**Computed density of states near the Fermi level and work function for a set of films that contain cobalt**

For 9 films that contain cobalt, the density of states near the Fermi level and work function were determined by calculation. The method was WC and the code was GPAW. The calculations employ structures relaxed in advance with PBE.

\begin{tabular}{lrrrr}
\hline
crystal & crystal structure & film & DOS within 0.2 eV of the Fermi level (states/eV per atom) & work function (eV) \\
\hline
Co2PtIrSi4(001) & – & 9 Å, Pt at the surface & 0.430 & 4.913 \\
Al4CoRh(11-20) & R-3m & 8.1 Å & 0.469 & 4.510 \\
CoNiSiGe(100) & P2\_1 & 13.7 Å & 0.549 & 4.662 \\
CoPtO2(11-20) & R-3m & 7.1 Å & 0.576 & 4.591 \\
CoSi2(110) & fluorite & 9.5 Å & 0.579 & 4.956 \\
GaCo(110) & CsCl type & 8.2 Å & 0.799 & 4.949 \\
Co5Pd2(0001) & – & 14 Å, Pd at the surface & 0.965 & 5.256 \\
Co5Rh2(0001) & – & 14 Å, Rh at the surface & 1.126 & 5.420 \\
NbCo3(0001) & P6\_3/mmc & 8.3 Å & 1.768 & 5.065 \\
\hline
\end{tabular}

In broad terms, the density of states near the Fermi level tends to be higher where the work function is larger. Comparing Co2PtIrSi4(001) with CoPtO2(11-20) illustrates a departure from the trend. With a work function of 4.913 eV against 4.591 eV, Co2PtIrSi4(001) might be expected to follow the pattern, yet its density of states near the Fermi level of 0.430 states/eV per atom is lower than the 0.576 states/eV per atom found for CoPtO2(11-20). Co5Rh2(0001) shows the largest work function of the set (5.420 eV). At the other end lies Al4CoRh(11-20), with 4.510 eV.